I calculated the formation energy, mean nearest-neighbour distance and shear modulus of 10 crystals that contain lead with WC, using SIESTA, and put the results in the table below.

| crystal | structure | formation energy (eV/atom) | mean nearest-neighbour distance (Å) | shear modulus (GPa) |
|---|---|---|---|---|
| GePb2C | R3m | 1.045 | 2.4415 | 20.0 |
| MgHgPb2As4 | I-4 | 0.005 | 2.6651 | 16.2 |
| SnPb3Te4 | Pm-3m | -0.374 | 3.2176 | 28.8 |
| PbTe | rock salt | -0.405 | 3.2344 | 26.7 |
| Pb4TeSe3 | Cmmm | -0.556 | 3.0842 | 30.7 |
| LaSn2Pb | P4/mmm | -0.579 | 3.4017 | 27.9 |
| Pb2SeS | R-3m | -0.625 | 3.0008 | 32.5 |
| Pb2SO | R-3m | -0.854 | 2.7107 | 34.5 |
| HfTiPb2O6 | Amm2 | -2.591 | 2.0408 | 61.7 |
| CaPbF4 | R-3m | -3.370 | 2.3790 | 27.6 |

The shear modulus ranges from 16.2 GPa for MgHgPb2As4 up to 61.7 GPa for HfTiPb2O6. As a rough trend, the entries with a higher formation energy have a lower shear modulus. One case that doesn't fit is Pb4TeSe3 compared with CaPbF4. The formation energy of Pb4TeSe3 is -0.556 eV/atom and that of CaPbF4 is -3.370 eV/atom, but the shear modulus of Pb4TeSe3 (30.7 GPa) is higher than the 27.6 GPa of CaPbF4.